The table lists the ionisation energy and minimum direct gap of 11 films with (010) faces, which we calculate with LDA in CP2K. All structures have already been relaxed with PBE, and we use them as they are.

\begin{tabular}{lrrrr}
\hline
crystal & crystal structure & film & ionisation energy (eV) & minimum direct gap (eV) \\
\hline
GaCuSeS(010) & Cc & 3.9 Å & 5.80 & 2.0 \\
MgGeN2(010) & Pna2\_1 & 10.0 Å & 5.79 & 2.0 \\
AlGa2P3(010) & Imm2 & 17.5 Å & 5.61 & 1.7 \\
ZrTiPb2O6(010) & Amm2 & 8.0 Å & 5.45 & 2.5 \\
BiSb3Te4Se2(010) & Cm & 8.4 Å & 5.27 & 1.1 \\
Ge5Te4S(010) & Cm & 6.2 Å & 5.19 & 0.7 \\
Ga6As5P(010) & Cm & 6.1 Å & 5.17 & 0.7 \\
AlGa5As6(010) & Cm & 12.2 Å & 5.06 & 0.9 \\
LaInCu2O4(010) & C2/m & 7.3 Å & 4.68 & 1.3 \\
Cs2Rb2Se3S3(010) & Cm & 15.9 Å & 4.44 & 0.8 \\
Sc2AlN3(010) & Immm & 8.9 Å & 4.23 & 0.6 \\
\hline
\end{tabular}

We see ionisation energy and minimum direct gap move together in most rows: a crystal with a higher ionisation energy usually has a larger minimum direct gap. Ge5Te4S(010) and LaInCu2O4(010) go against this tendency. The ionisation energy of Ge5Te4S(010) is higher (5.19 eV against 4.68 eV), yet its minimum direct gap is smaller (0.7 eV against 1.3 eV). ZrTiPb2O6(010) has the largest minimum direct gap in the table, 2.5 eV, and Sc2AlN3(010) has the smallest minimum direct gap, 0.6 eV.